Calculated maximum gap near the Fermi level, distance to the site's neighbours and change in volume per atom of lead-doped crystals

Using the unnamed code and r2SCAN, we obtained the maximum gap near the Fermi level, distance to the site's neighbours and change in volume per atom of 10 lead-doped crystals, listed in the table that follows.

| crystal | crystal structure | defect | max. gap near the Fermi level (eV) | mean distance to neighbours (Å) | change in volume (%) |
|---|---|---|---|---|---|
| MgCu2GeTe4 | I-42m | Pb-doped, cell of 40 atoms | 0.270 | 3.0938 | 3.91 |
| Ga2S3 | Cc | Pb-doped, cell of 30 atoms | 1.331 | 2.6790 | 3.82 |
| ZnTe | wurtzite | Pb-doped, cell of 36 atoms | 1.217 | 3.0498 | 3.09 |
| Sr2SnO4 | Cmce | Pb-doped, cell of 28 atoms | 2.969 | 2.1454 | 2.22 |
| GaInP2 | P-4m2 | Pb-doped, cell of 32 atoms | 0.885 | 2.6804 | 1.50 |
| InP | wurtzite | Pb-doped, cell of 36 atoms | 0.357 | 2.7084 | 1.31 |
| LaBi2IO4 | P4/mmm | Pb-doped, cell of 32 atoms | 1.746 | 2.3849 | 1.26 |
| SrSnS3 | Pnma | Pb-doped, cell of 40 atoms | 0.559 | 2.6821 | 0.57 |
| ZnSnP2 | I-42d | Pb-doped, cell of 40 atoms | 1.056 | 2.6029 | 0.54 |
| TlS | I4/mcm | Pb-doped, cell of 32 atoms | 0.307 | 3.2958 | -2.18 |

The maximum gap near the Fermi level and the change in volume per atom vary largely independently of each other across the table. Looking at the change in volume per atom, the largest value belongs to Pb-doped MgCu2GeTe4 (3.91 %) and the smallest to Pb-doped TlS (-2.18 %).